### Results for crystals of space group Pmm2: formation energy, Young's modulus and longitudinal speed of sound

We calculated the formation energy, Young's modulus and longitudinal speed of sound of 17 crystals of space group Pmm2. The calculations used PET-OMAD-S and were run in UPET.

```
crystal	formation energy (eV/atom)	Young's modulus (GPa)	longitudinal speed of sound (km/s)
TaVN2	-1.3281	523	7.261
ZrNbN2	-1.4732	392	7.778
TaNbC2	-0.2578	310	6.215
Ta2WMoP4	-0.8095	291	5.827
Ta2ReMoP4	-0.7346	280	5.766
Ti2WMoCN	-0.7100	237	6.011
Ti3MoSi2Ge2	-0.4619	166	6.102
Si5Ge6Pb	0.0872	93	4.944
CuAg2Sn	0.0144	89	3.832
Al4SbAs2P	-0.3669	88	5.558
Al3InAs3P	-0.3866	86	5.288
Al4Sb3P	-0.1982	76	4.937
Ga4Sb3P	-0.1619	75	4.182
AlTlAsP	-0.1225	73	4.188
In4SbAs2P	-0.1543	61	3.902
In4Sb3P	-0.0841	53	3.630
GaInBiAs	-0.0451	48	3.269
```

- The Young's modulus and the longitudinal speed of sound tend to rise together. A higher Young's modulus usually comes with a higher longitudinal speed of sound.
- CuAg2Sn and Al4Sb3P go against this. CuAg2Sn has a higher Young's modulus (89 GPa against 76 GPa), yet its longitudinal speed of sound is lower (3.832 km/s against 4.937 km/s).
- Of the crystals in the table, 3 contain nitrogen. They average 7.017 km/s in longitudinal speed of sound. The remaining crystals average 4.831 km/s.
- The longitudinal speed of sound ranges from 3.269 km/s for GaInBiAs to 7.778 km/s for ZrNbN2.